# Outward shift of the neighbours and maximum shift of a host atom of point defects in crystals that contain phosphorus

Below are the outward shift of the neighbours and maximum shift of a host atom of 7 point defects in crystals that contain phosphorus. Each value was computed with PBEsol in VASP 6.6.1.

```
crystal     crystal structure                                             defect  mean outward shift of neighbours (Å)  max. shift of a host atom (Å)
Ga6Sb3AsP2                 Pm   Ga-on-P antisite (site 1 of 2), cell of 24 atoms                                 0.022                           0.10
In7As2P5                 Imm2  As-on-In antisite (site 4 of 4), cell of 28 atoms                                -0.024                           0.04
In4Sb3P                 P-43m                In-on-Sb antisite, cell of 32 atoms                                -0.035                           0.16
ZrP2                     Pnma   Zr-on-P antisite (6-fold site), cell of 24 atoms                                -0.091                           0.21
Al4SbAs2P                  Pm                 P-on-Sb antisite, cell of 32 atoms                                -0.208                           0.21
In2AsP                     Cm         In vacancy (site 3 of 6), cell of 23 atoms                                -0.293                           0.40
AlBP2                     R3m                       Al vacancy, cell of 27 atoms                                -0.322                           0.45
```

With some exceptions, the crystals with larger maximum shifts of a host atom are those with smaller outward shifts of the neighbours. Compare the Ga-on-P antisite in Ga6Sb3AsP2 (maximum shift of a host atom 0.10 Å, outward shift of the neighbours 0.022 Å) with the As-on-In antisite in In7As2P5 (maximum shift of a host atom 0.04 Å, outward shift of the neighbours -0.024 Å). The maximum shift of a host atom is larger for the Ga-on-P antisite in Ga6Sb3AsP2, but the outward shift of the neighbours is larger, contrary to the tendency. The Ga-on-P antisite in Ga6Sb3AsP2 has the largest outward shift of the neighbours in the table (0.022 Å). The smallest outward shift of the neighbours is found for the Al vacancy in AlBP2 (-0.322 Å).